**Results for crystals of space group I422: formation energies**

Below are calculated values for 6 crystals of space group I422. The table gives the formation energies, computed with LDA in SIESTA 5.4.2. The formula alone gives the mean atomic mass. No calculation was needed for it.

| crystal | formation energy (eV/atom) | mean atomic mass (u) |
|---|---|---|
| GaIn3Te4 | -0.2257 | 116 |
| Al4CuPt | -0.4565 | 61 |
| Al4CuAg | -0.0619 | 47 |
| Al4CuRh | -0.4414 | 46 |
| Al4CuRu | -0.3029 | 45 |
| Al4CoCu | -0.3205 | 38 |

Of all crystals in the table, Al4CuAg has the highest formation energy and Al4CuPt the lowest. Here the formation energy and the mean atomic mass seem unrelated. Neither tracks the other in a clear way.